This update covers 8 elemental crystals, with the elastic constant C44, entropy at 298 K, heat capacity at 300 K and Debye temperature of each calculated with LDA in Quantum ESPRESSO.

| crystal | C44 (GPa) | entropy at 298 K (J/(K·mol of atoms)) | isobaric heat capacity at 300 K (J/(K·mol of atoms)) | elastic Debye temperature (K) |
|---|---|---|---|---|
| C (diamond) | 593.0 | 2 | 6 | 2254.31 |
| Si (diamond) | 75.6 | 19 | 20 | 631.03 |
| Ge (diamond) | 61.5 | 32 | 23 | 355.93 |
| Mg (hcp) | 19.9 | 31 | 24 | 398.30 |
| V (bcc) | 9.5 | 30 | 25 | 284.31 |
| Ir (fcc) | 292.3 | 35 | 25 | 456.70 |
| Nb (bcc) | 7.0 | 35 | 25 | 190.32 |
| Pb (fcc) | 21.3 | 62 | 26 | 114.08 |

C comes out on top for elastic constant C44 with 593.0 GPa, while Nb sits at the bottom with 7.0 GPa. As a rough rule here, the higher the elastic constant C44, the higher the Debye temperature. A case that breaks the pattern is Pb next to V. Its elastic constant C44 is higher, 21.3 GPa compared with 9.5 GPa, and still its Debye temperature is lower, 114.08 K compared with 284.31 K.